Computed change in volume per atom and maximum gap near the Fermi level of some phosphorus-doped crystals

For 11 phosphorus-doped crystals, the following table gives the change in volume per atom and maximum gap near the Fermi level. All values were calculated with r2SCAN+D3(BJ), using VASP 6.6.1.

```
crystal	crystal structure	defect	change in volume (%)	max. gap near the Fermi level (eV)
PtSnSe2S2	Pm	P-doped, cell of 24 atoms	-3.6	0.475
Sn4Se5S3	Pm	P-doped, cell of 24 atoms	-2.5	0.581
MoTeSe	R3m	P-doped, cell of 48 atoms	-1.2	0.727
Sb2Se3	Pnma	P-doped, cell of 40 atoms	-0.8	0.920
SiSe2	Ibam	P-doped, cell of 36 atoms	-0.6	1.116
W2Se3S	P3m1	P-doped, cell of 24 atoms	-0.6	0.632
Ga3InS4	P3m1	P-doped, cell of 32 atoms	-0.4	1.113
HgS	P3_221	P-doped, cell of 24 atoms	-0.3	0.709
SnC	P6_3mc	P-doped, cell of 32 atoms	3.5	0.685
Mg2H2O3	P-3m1	P-doped, cell of 28 atoms	11.3	1.687
CaH2O2	P-3m1	P-doped, cell of 30 atoms	13.0	2.840
```

The change in volume per atom ranges from −3.6 % for P-doped PtSnSe2S2 to 13.0 % for P-doped CaH2O2. On the whole, the maximum gap near the Fermi level is larger where the change in volume per atom is larger, though the tendency is not without exceptions.

Compare P-doped SnC with P-doped SiSe2. The change in volume per atom of P-doped SnC is 3.5 %, that of P-doped SiSe2 −0.6 %, and yet the maximum gap near the Fermi level of P-doped SnC (0.685 eV) is smaller than that of P-doped SiSe2 (1.116 eV). If we separate the 6 crystals that contain selenium from the rest, we find a mean change in volume per atom of −1.6 % for them and of 5.4 % for the others.